## Table of effective hole mass and minimum direct gap for crystals that contain aluminium

The values of effective hole mass and minimum direct gap in this table are calculated, not measured. They come from PBEsol+D3(BJ) runs in SIESTA for 16 crystals that contain aluminium. Structures were relaxed beforehand with PBEsol. Mean atomic masses are taken from the formulas.

```
crystal,structure,mean atomic mass (u),hole mass (mₑ),minimum direct gap (eV)
Al2GaInO6,Cm,33.45,3.9,2.166
Mg2Al3InO8,Cm,26.60,3.5,3.069
Al5InN6,Cm,27.81,0.8,2.607
MgAl2C2,P-3m1,20.46,0.6,2.916
Al2GaAsP2,I-4m2,43.43,0.3,1.639
Al2GaP2N,I-4m2,33.27,0.3,0.339
Al2GaSbP2,I-4m2,51.23,0.2,0.997
Al3Ga5As4P4,R3m,53.32,0.2,1.054
AlGa7P8,P-4m2,47.68,0.2,1.448
AlBAs2,P-4m2,46.91,0.2,0.711
AlIn4P5,Cm,64.11,0.2,1.157
Al3GaInAs5,Imm2,64.01,0.2,1.024
GaAlAs2,P-4m2,61.64,0.2,1.100
Al2GaSb3,Cc,81.49,0.1,1.010
AlInAs2,P-4m2,72.91,0.1,0.749
Al2GaIn2As5,R3m,72.79,0.1,0.326
```

Sorting by minimum direct gap roughly sorts by effective hole mass in the same direction. The match is not exact. Al3Ga5As4P4 has a larger minimum direct gap than Al2GaP2N, at 1.054 eV against 0.339 eV. Yet its effective hole mass is smaller, at 0.2 mₑ against 0.3 mₑ. Mg2Al3InO8 has the largest minimum direct gap in the table, at 3.069 eV. Al2GaIn2As5 has the smallest, at 0.326 eV. The mean minimum direct gap is 0.943 eV for the 7 crystals that contain arsenic. It is 1.745 eV for the remaining ones.